Comparison of density of states near the Fermi level, degree of spin polarisation near the Fermi level and net spin moment per atom across crystals that contain tellurium

The following values of density of states near the Fermi level, degree of spin polarisation near the Fermi level and net spin moment per atom were computed for 9 crystals that contain tellurium. All calculations were performed with PBE in CP2K. Before the values were computed, the structures were relaxed with PBEsol.

```
crystal	DOS within 0.2 eV of the Fermi level (states/eV per atom)	degree of spin polarisation (%)	net moment per atom (μB)
CrCdTe2 (R3m)	0.494	100.0	1.00
Cr3Te4 (C2/m)	0.345	65.5	1.42
Ga2FeTe4 (P-42m)	0.242	51.2	0.56
VPtTe4 (P2/m)	0.553	44.3	0.28
Mn3HgTe3S (P3m1)	0.261	37.9	1.85
MnAg2GeTe4 (I-42m)	0.314	32.0	0.59
SrMnTeO (Cmcm)	0.293	14.3	0.93
Mn2ZnTe3 (P-3m1)	0.447	11.0	1.38
MnPtTe2 (Imm2)	0.545	4.3	0.89
```

For the crystals listed here, the net spin moment per atom cannot be predicted from the density of states near the Fermi level in any clear way. At one end of the range lies VPtTe4, whose density of states near the Fermi level of 0.553 states/eV per atom is the highest in the table. At the other end lies Ga2FeTe4, with 0.242 states/eV per atom.

It should be kept in mind that such calculations cannot establish whether every crystal listed can be made. Some are known only on paper.